The density, volume per atom and minimum direct gap of some crystals of two elements

We calculated the density, volume per atom and minimum direct gap of 17 crystals of two elements with PBE+U. The calculations were run in VASP 6.6.1. The results are in the table. The column with the mean atomic mass needs no calculation. The formula is enough to find it.

| crystal | structure | density (g/cm³) | volume per atom (Å³) | mean atomic mass (u) | minimum direct gap (eV) |
|---|---|---|---|---|---|
| MgF2 | rutile | 3.1 | 11.282 | 20.77 | 6.850 |
| SiO2 | P6_222 | 2.4 | 14.026 | 20.03 | 5.729 |
| ZnF2 | rutile | 4.9 | 11.610 | 34.46 | 4.626 |
| CdF2 | rutile | 5.2 | 16.136 | 50.14 | 2.882 |
| GeO2 | P6_222 | 3.3 | 17.309 | 34.88 | 2.740 |
| MgSe | zinc blende | 3.2 | 26.898 | 51.64 | 2.541 |
| Cu2S | Pn-3m | 4.3 | 20.420 | 53.05 | 2.318 |
| CuI | zinc blende | 5.5 | 28.833 | 95.22 | 2.120 |
| CuCl | zinc blende | 4.0 | 20.297 | 49.50 | 2.070 |
| SnO2 | P6_222 | 3.6 | 23.259 | 50.24 | 1.868 |
| CuBr | zinc blende | 5.0 | 23.891 | 71.72 | 1.806 |
| ZnSe | zinc blende | 5.2 | 23.162 | 72.18 | 1.484 |
| ZnO | wurtzite | 5.8 | 11.719 | 40.69 | 1.450 |
| PbSe | zinc blende | 5.8 | 40.943 | 143.09 | 1.170 |
| Cu2O | Pn-3m | 6.1 | 13.090 | 47.70 | 0.793 |
| SnO2 | P4_2/nmc | 7.0 | 11.906 | 50.24 | 0.785 |
| CdSe | zinc blende | 5.3 | 29.820 | 95.69 | 0.487 |

The largest minimum direct gap belongs to MgF2, with 6.850 eV. The smallest minimum direct gap belongs to CdSe, with 0.487 eV. The density and the minimum direct gap tend to move in opposite directions. A crystal with a higher density usually has a smaller minimum direct gap.

CdF2 does not fit the trend when compared with SnO2 (P6_222). It has the higher density of the two (5.2 g/cm³ and 3.6 g/cm³). However, its minimum direct gap is larger (2.882 eV and 1.868 eV). ZnF2 and MgSe do not follow the trend either. The minimum direct gap of ZnF2 (4.626 eV) is larger than the minimum direct gap of MgSe (2.541 eV). This is even though the density of ZnF2 (4.9 g/cm³) is higher than that of MgSe (3.2 g/cm³). We can follow one element down its group: CuCl 2.070 eV, CuBr 1.806 eV, CuI 2.120 eV. The minimum direct gap does not follow a single direction.